For 13 crystals with the spinel structure, we worked out the band gaps. The method was PBE, and the program was FLEUR MaX-R8.1. The table shows the values. The crystal structures were relaxed with PBEsol before these calculations. The mean atomic mass follows from the formula alone. It is not a result of the calculations.

\begin{tabular}{lrr}
\hline
crystal & mean atomic mass (u) & band gap (eV) \\
\hline
AgMo2Te4 & 115.74 & 0.00 \\
Ni2AgTe4 & 105.09 & 0.00 \\
Ni2CuTe4 & 98.76 & 0.00 \\
V2CuSe4 & 68.76 & 0.00 \\
Al2CuSe4 & 61.91 & 0.00 \\
In2CdO4 & 58.01 & 1.06 \\
ZnIn2O4 & 51.29 & 1.36 \\
Ga2CdO4 & 45.12 & 1.80 \\
Co2CuS4 & 44.24 & 0.00 \\
Li2WO4 & 37.39 & 4.72 \\
Mg2SnO4 & 33.05 & 2.09 \\
Si2GeN4 & 26.40 & 3.23 \\
Mg2TiO4 & 22.92 & 4.54 \\
\hline
\end{tabular}

Of the crystals in the table, 6 contain oxygen. On average, their band gap is 2.59 eV. For the remaining ones it is 0.46 eV. Crystals with a larger band gap mostly have a lower mean atomic mass. This is a trend, not a strict rule. The trend does not hold for In2CdO4 and Co2CuS4. In2CdO4 has a band gap of 1.06 eV and Co2CuS4 one of 0.00 eV. Still, the mean atomic mass of In2CdO4 is higher: 58.01 u against 44.24 u. Li2WO4 and Si2GeN4 do not follow the trend either. The mean atomic mass of Li2WO4 (37.39 u) is higher than the mean atomic mass of Si2GeN4 (26.40 u). This is even though the band gap of Li2WO4 (4.72 eV) is larger than that of Si2GeN4 (3.23 eV).

With PBE, the calculated band gap is usually smaller than the measured one.